Calculated band gaps of crystals that contain bromine

Listed are 13 crystals that contain bromine with their band gaps, as calculated with G0W0@PBE in ABINIT 10.8.3. All structures are those obtained by prior relaxation with PBEsol. Mean atomic masses derive from the formulas, not from the calculations.

\begin{tabular}{lrr}
\hline
crystal & mean atomic mass (u) & band gap (eV) \\
\hline
Na3BrCl2 (P-6m2) & 37 & 6.49 \\
NaMgHBr2 (Pmmm) & 42 & 5.67 \\
LiBr (wurtzite) & 43 & 7.35 \\
NaBr (rock salt) & 51 & 6.55 \\
CaBr2 (Pnnm) & 67 & 6.86 \\
KInBrCl (P4mm) & 67 & 4.01 \\
RbBr (P6\_3/mmc) & 83 & 6.70 \\
InBr (Cmcm) & 97 & 1.35 \\
CsPbBrCl2 (P4/mmm) & 98 & 2.71 \\
CdHgPBr (Pmm2) & 106 & 1.85 \\
CsGeI2Br (Cm) & 108 & 1.32 \\
CsGeI2Br (Pmmm) & 108 & 2.29 \\
RbPb2AsBr2 (P-6m2) & 122 & 0.37 \\
\hline
\end{tabular}

Of the crystals listed, LiBr has the largest band gap (7.35 eV) and RbPb2AsBr2 the smallest band gap (0.37 eV). The band gap broadly runs against the mean atomic mass: crystals whose mean atomic mass is higher mostly have a smaller band gap.

Although the mean atomic mass of CaBr2 is higher than that of NaMgHBr2 (67 u against 42 u), its band gap is larger (6.86 eV against 5.67 eV). The 3 crystals that contain sodium have a mean band gap of 6.24 eV, the others one of 3.48 eV.